### Table of band gaps for crystals of space group P-3m1 that contain nitrogen

The band gaps given here for 8 crystals of space group P-3m1 that contain nitrogen are results of LDA calculations run in Quantum ESPRESSO 7.5. The geometries used here come from an earlier relaxation with PBE. The mean atomic mass column is derived from the formula, not from the calculations.

```
crystal  band gap (eV)  mean atomic mass (u)
ZrHf5N6          0.000                    89
WMoN2            0.000                    77
Zr2HfN3          0.000                    67
Sc2AlN3          0.318                    26
Sc2InN3          0.401                    41
Sc2GaN3          0.717                    34
AlIn2N3          0.936                    50
Li2ZrN2          1.636                    27
```

As a tendency, the band gap and the mean atomic mass move in opposite directions. AlIn2N3 and Sc2AlN3 are one exception to this tendency: AlIn2N3 has the larger band gap (0.936 eV against 0.318 eV), yet its mean atomic mass is higher (50 u against 26 u). The series Sc2AlN3 0.318 eV, Sc2GaN3 0.717 eV, Sc2InN3 0.401 eV has a band gap that rises at some steps and falls at others.